## Computed Young's modulus and transverse speed of sound of crystals that contain indium

We calculated Young's modulus and transverse speed of sound for 15 crystals that contain indium with PET-OMAD-S+D3(BJ) in UPET 0.3.1, and the results are collected in the table below.

| crystal | structure | Young's modulus (GPa) | transverse speed of sound (km/s) |
|---|---|---|---|
| Sc2AlInN4 | Cm | 333 | 4.90 |
| AlInBN3 | Cm | 247 | 4.16 |
| YInN2 | I4_1/amd | 250 | 3.70 |
| YInB2N4 | R3m | 143 | 3.25 |
| AlIn3P4 | Pmm2 | 84 | 2.70 |
| AlGaIn4P6 | P3m1 | 85 | 2.70 |
| NaLi3VInO6 | P1 | 69 | 2.69 |
| Al3In2As5 | Imm2 | 78 | 2.52 |
| In5As2P3 | Imm2 | 75 | 2.33 |
| GaInAs2 | Pmn2_1 | 76 | 2.27 |
| AlIn3As4 | Pmm2 | 70 | 2.23 |
| Al2InSb2As | I-4m2 | 61 | 2.18 |
| In6SbAs2P3 | P31m | 65 | 2.12 |
| AlIn2Sb3 | C222_1 | 57 | 2.00 |
| Na3LiVInO6 | P1 | 35 | 1.96 |

In most cases a higher Young's modulus goes along with a higher transverse speed of sound. GaInAs2 and NaLi3VInO6 are a case where it does not hold. GaInAs2 has 76 GPa for Young's modulus and NaLi3VInO6 has 69 GPa, yet the transverse speed of sound of GaInAs2 is lower, at 2.27 km/s against 2.69 km/s. The Young's modulus is highest for Sc2AlInN4, at 333 GPa, and lowest for Na3LiVInO6, at 35 GPa.